# Overview of Young's modulus, Debye temperature and mean nearest-neighbour distance for crystals that contain germanium

The table below gives the Young's modulus, Debye temperature and mean nearest-neighbour distance of 10 crystals that contain germanium, all calculated with PET-OMat-S in UPET.

```
crystal              Young's modulus (GPa)  elastic Debye temperature (K)  mean nearest-neighbour distance (Å)
Si14GeC (P3m1)                         141                          580.0                                 2.28
Si5Ge8Sn3 (Cm)                          97                          334.4                                 2.47
ZnAgAuGeTe4 (P2)                        43                          168.9                                 2.70
HfCo4Ge6 (I-42m)                       173                          377.2                                 2.36
HfZn4Si2GeN8 (P1)                      218                          548.5                                 1.87
Ni5Pd3Si2Ge6 (Pm)                      125                          331.9                                 2.40
Co2PdRuGe4 (Pm)                        163                          362.9                                 2.41
Li3Co4Ni2Ge3 (Imm2)                    202                          487.4                                 2.42
NiPdGe2 (Pmn2_1)                       116                          304.4                                 2.44
PtGe2Te2Se (Imm2)                       46                          176.3                                 2.60
```

The Young's modulus is highest for HfZn4Si2GeN8, at 218 GPa, and lowest for ZnAgAuGeTe4, at 43 GPa. The table suggests that the Young's modulus tends to be higher in crystals whose Debye temperature is higher, at least as a rule.

The trend breaks down for Si14GeC and HfCo4Ge6. Although Si14GeC has the higher Debye temperature of the two (580.0 K and 377.2 K), its Young's modulus is lower than that of HfCo4Ge6 (141 GPa and 173 GPa). The 3 crystals that contain cobalt have a mean Young's modulus of 179 GPa, compared with 112 GPa for the rest.

Whether all of these crystals can be made is not something calculations like these can settle. Some of them exist only on paper.